Below you will find 19 point defects in crystals that contain aluminium. Their maximum gap near the Fermi level and maximum shift of a host atom were calculated with r2SCAN, and VASP was the program used.

```
crystal       crystal structure                                               defect  max. gap near the Fermi level (eV)  max. shift of a host atom (Å)
AlIn5As2P4                 P3m1    Al-on-In antisite (site 4 of 5), cell of 36 atoms                                1.12                           0.16
MgAlInO4                   Imma                         Mg vacancy, cell of 27 atoms                                2.27                           0.23
Al2GaInN4                 P-42m                          N vacancy, cell of 31 atoms                                2.66                           0.41
AlInS3                      R3c                    Al interstitial, cell of 31 atoms                                0.56                           1.75
Al4GeO8                    C2/m                    Al interstitial, cell of 27 atoms                                2.40                           1.92
AlGa3InSb5                  R3m                    In interstitial, cell of 31 atoms                                0.36                           2.63
Al2GaBAs4                    Pm                         Ga vacancy, cell of 31 atoms                                0.54                           0.34
AlBN2                       R3m                   B-on-Al antisite, cell of 28 atoms                                3.88                           0.19
Al3As2P                    Imm2                   As-on-P antisite, cell of 30 atoms                                1.78                           0.06
Al2InN3                    P3m1            N vacancy (site 3 of 6), cell of 47 atoms                                1.32                           0.47
Al3Ga2In2Sb7                R3m    Ga-on-In antisite (site 1 of 2), cell of 42 atoms                                0.41                           0.16
Mg2AlIN2                  I-4m2                  Mg-on-Al antisite, cell of 30 atoms                                2.80                           0.18
Al3Ga2As5                   R3m                     F interstitial, cell of 31 atoms                                1.39                           0.42
Al2InSb3                     Cm           In vacancy (site 1 of 2), cell of 23 atoms                                0.95                           0.26
Al2In2AsP3                  R3m  Al vacancy (next to 3 As and 1 P), cell of 31 atoms                                0.84                           0.35
Al5InSb6                     Pm           Al vacancy (site 5 of 5), cell of 23 atoms                                1.04                           0.20
AlIn2Sb3                   P3m1                         Al vacancy, cell of 23 atoms                                0.44                           0.58
GaAlN2                       Cm            N vacancy (site 3 of 6), cell of 35 atoms                                2.09                           0.12
Al2GaN3                   P-3m1                     N interstitial, cell of 25 atoms                                2.95                           0.58
```

Within this table, knowing the maximum shift of a host atom of a crystal does not help to predict its maximum gap near the Fermi level in any clear way. A quick scan shows that the maximum shift of a host atom ranges from 0.06 Å for the As-on-P antisite in Al3As2P up to 2.63 Å for the In interstitial in AlGa3InSb5.